Given below are band gaps of 14 crystals of space group P3m1 that contain oxygen, as calculated with r2SCAN using Quantum ESPRESSO. Relaxation of the structures was done earlier, with PBEsol, a different method. The mean atomic mass column is fixed by composition and is not a result of the calculations.

```
crystal    band gap (eV)  mean atomic mass (u)
MgBeO2               5.3                    16
MgZnO2               2.3                    30
MgZn2O3              1.8                    34
MgZn3O4              1.7                    36
ZnCuO2               0.0                    40
MgZn2CdO4            0.8                    41
MgZnCd2O4            0.5                    47
ZnCd2CuO4            0.0                    52
ZnCdO2               0.4                    52
LaYO3                4.6                    55
La5AlO9              3.0                    58
La5ScO9              3.8                    59
La5YO9               4.3                    62
Ba2NiPtO6            1.0                    62
```

The band gap and the mean atomic mass appear unrelated here. Averaged over the 8 crystals that contain zinc, the band gap is 0.9 eV. Over the remaining crystals it is 3.7 eV.